### Crystals of space group P4mm: formation energy, volume per atom and density

This table covers 15 crystals of space group P4mm. Listed are formation energy, volume per atom and density, calculated at the SevenNet-l3i5 level with SevenNet. These calculations do not show whether all of these crystals can be made. Some exist only on paper.

\begin{tabular}{lrrr}
\hline
crystal & formation energy (eV/atom) & volume per atom (Å³) & density (g/cm³) \\
\hline
CoNiCu3Pt & 0.0294 & 12.268 & 11.35 \\
Au8Sb3As & 0.0292 & 20.858 & 13.37 \\
Fe3NiPtRu & -0.0643 & 12.710 & 11.37 \\
RuWSi3Ge & -0.2665 & 13.878 & 8.81 \\
BaCaMn2Bi4 & -0.2947 & 30.013 & 7.77 \\
LaCeTa2Se2 & -0.6390 & 26.099 & 8.47 \\
Zr2V2SiGe & -0.7256 & 16.793 & 6.35 \\
Al3CoNiPt & -0.7574 & 12.857 & 8.47 \\
InCuO2 & -0.7698 & 13.855 & 6.30 \\
Hf5Nb3C8 & -0.8358 & 12.141 & 10.83 \\
NaInO2 & -1.1994 & 14.547 & 4.85 \\
TiPbSeO2 & -1.7835 & 18.349 & 6.63 \\
ZrNbPb2O6 & -2.1541 & 14.646 & 7.87 \\
CaTaNO2 & -2.3100 & 13.548 & 6.55 \\
SrTi2PbO6 & -2.7212 & 12.812 & 6.31 \\
\hline
\end{tabular}

Formation energy is highest for CoNiCu3Pt (0.0294 eV/atom) and lowest for SrTi2PbO6 (−2.7212 eV/atom). In most pairs of crystals, the one with the higher density also has the higher formation energy.

An exception: Hf5Nb3C8 has a density of 10.83 g/cm³ against 7.77 g/cm³ for BaCaMn2Bi4, so the higher value, but a formation energy of −0.8358 eV/atom against −0.2947 eV/atom, which is lower. Averaged over the 3 crystals that contain lead, formation energy is −2.2196 eV/atom. Over the other crystals it is −0.6503 eV/atom. With almost equal density (7.77 g/cm³, 7.87 g/cm³), BaCaMn2Bi4 and ZrNbPb2O6 still differ in formation energy, at −0.2947 eV/atom and −2.1541 eV/atom.